The table lists the band gaps of 17 crystals of space group Pmn2_1, as calculated with rev-vdW-DF2 in Quantum ESPRESSO. Unlike the other columns, the mean atomic mass follows from the formula alone.

| crystal | band gap (eV) | mean atomic mass (u) |
|---|---|---|
| Ga2NCl | 1.66 | 47.2 |
| GeSnO2 | 1.59 | 55.8 |
| WMoO6 | 1.24 | 47.0 |
| W2TeSe3 | 0.83 | 122.0 |
| In2NCl | 0.80 | 69.8 |
| Ge2NF | 0.72 | 44.6 |
| Ge2AsF | 0.63 | 59.8 |
| Tl2NCl | 0.56 | 114.6 |
| Ga2AsCl | 0.27 | 62.5 |
| Mo2TeS3 | 0.27 | 69.3 |
| ZrI2 | 0.20 | 115.0 |
| CrTeO6 | 0.00 | 34.4 |
| MoTeO6 | 0.00 | 39.9 |
| CdSnTeS | 0.00 | 97.7 |
| WSnSe4 | 0.00 | 103.1 |
| Zr2TeS3 | 0.00 | 67.7 |
| HfWSe4 | 0.00 | 113.0 |

The band gap decreases steadily down the group in the series Ga2NCl 1.66 eV, In2NCl 0.80 eV, Tl2NCl 0.56 eV, in which only one element is varied. Across the table, the band gap shows no clear dependence on the mean atomic mass. Averaged over the 3 crystals that contain germanium, the band gap is 0.98 eV. The remaining crystals average 0.42 eV.